Calculated density of states near the Fermi level, work function and maximum atomic spin moment, films with (010) faces

For 8 films with (010) faces, the density of states near the Fermi level, work function and maximum atomic spin moment were calculated with PBEsol using Quantum ESPRESSO 7.5. The results are tabulated below.

| crystal | crystal structure | film | DOS within 0.2 eV of the Fermi level (states/eV per atom) | work function (eV) | max. spin moment of an atom (μB) |
|---|---|---|---|---|---|
| Co4SiGe(010) | P2_1/m | 7.4 Å | 1.05 | 4.92 | 1.362 |
| TiTaO4(010) | Cmmm | 13.5 Å | 0.43 | 4.28 | 0.389 |
| CrFeAs2(010) | Pmc2_1 | 6.0 Å | 0.83 | 3.89 | 2.013 |
| NiPt2Ir(010) | – | 8 Å, Ni at the surface | 1.43 | 5.21 | 0.398 |
| FeNiB2(010) | Amm2 | 8.6 Å | 0.57 | 4.79 | 1.806 |
| Fe3Ni2(010) | Fmmm | 7.5 Å | 0.98 | 4.84 | 2.817 |
| Fe4Ni(010) | Fmmm | 7.8 Å | 1.00 | 4.95 | 2.745 |
| MnW(010) | Cmmm | 12.8 Å | 0.99 | 4.89 | 1.805 |

Crystals with a larger work function mostly had a higher density of states near the Fermi level as well. One case ran the other way: TiTaO4(010), with the larger work function (4.28 eV against 3.89 eV for CrFeAs2(010)), had a density of states near the Fermi level of 0.43 states/eV per atom, lower than the 0.83 states/eV per atom of CrFeAs2(010).